**Volume per atom and band gap of crystals that contain zinc**

Below are the volume per atom and band gap of 15 crystals that contain zinc. The calculations used PBEsol as implemented in the unnamed plane-wave code.

```
crystal      structure  volume per atom (Å³)  band gap (eV)
Mg3ZnO4          P-43m                 11.88           2.65
MgZn3O4          P-43m                 11.79           1.26
ZnCdAs4           F222                 22.61           0.36
HfZn2SnO6           R3                 11.44           2.35
CaZn2P2          P-3m1                 18.49           0.72
Zn3P2             Ia-3                 17.89           0.22
LaZnPO          P4/nmm                 17.46           0.49
Zn5CdTe3Se3       P31m                 26.00           0.56
ZnAg3Pt4        I4/mmm                 15.34           0.00
MgZnSe2           R-3m                 19.31           0.30
ZnAl3C3            R3m                 11.66           0.00
La2Zn17           R-3m                 15.92           0.00
MgZnTe2          P-31m                 24.40           0.00
SrZn2P2          P-3m1                 19.88           0.71
ZnCu2O4       I4_1/amd                 10.91           0.33
```

The volume per atom ranges from 10.91 Å³ for ZnCu2O4 to 26.00 Å³ for Zn5CdTe3Se3. Sorting the rows by band gap leaves the volume per atom without any recognisable pattern. Measured band gaps are usually larger than those calculated with PBEsol. These results say nothing about whether each crystal can actually be made, and some are known only from calculations.